# Calculated minimum direct gaps for crystals that contain oxygen

We calculate the minimum direct gaps of 12 crystals that contain oxygen with r2SCAN, running VASP 6.6.1, and collect the results in this table. All structures use geometries that LDA relaxed beforehand. The calculations do not produce the mean atomic mass. We compute it from the formula.

```json
[
  {"crystal": "SrCaHf2O6", "structure": "P4/mmm", "mean atomic mass (u)": 58, "minimum direct gap (eV)": 4.67},
  {"crystal": "TiO2", "structure": "Pnma", "mean atomic mass (u)": 27, "minimum direct gap (eV)": 3.87},
  {"crystal": "NaNbO3", "structure": "Pna2_1", "mean atomic mass (u)": 33, "minimum direct gap (eV)": 3.15},
  {"crystal": "HfSnPb2O6", "structure": "P4/mmm", "mean atomic mass (u)": 81, "minimum direct gap (eV)": 3.02},
  {"crystal": "Ba2TaBiO6", "structure": "I4/m", "mean atomic mass (u)": 76, "minimum direct gap (eV)": 2.97},
  {"crystal": "SnO2", "structure": "P6_222", "mean atomic mass (u)": 50, "minimum direct gap (eV)": 2.78},
  {"crystal": "TiPbBi2O6", "structure": "R3", "mean atomic mass (u)": 77, "minimum direct gap (eV)": 2.56},
  {"crystal": "BaTiO3", "structure": "cubic perovskite", "mean atomic mass (u)": 47, "minimum direct gap (eV)": 2.34},
  {"crystal": "V2O5", "structure": "Pmmn", "mean atomic mass (u)": 26, "minimum direct gap (eV)": 2.18},
  {"crystal": "AlAuC2O6", "structure": "R-3", "mean atomic mass (u)": 34, "minimum direct gap (eV)": 1.98},
  {"crystal": "MgZn2CdO4", "structure": "Pmm2", "mean atomic mass (u)": 41, "minimum direct gap (eV)": 1.26},
  {"crystal": "CuAuO", "structure": "Cmme", "mean atomic mass (u)": 92, "minimum direct gap (eV)": 0.45}
]
```

SrCaHf2O6 has the largest minimum direct gap in the table, at 4.67 eV, and CuAuO has the smallest, at 0.45 eV. Knowing the mean atomic mass of a crystal here tells little about its minimum direct gap.

Whether all of these crystals can be made lies outside what these calculations show. Some are known only on paper.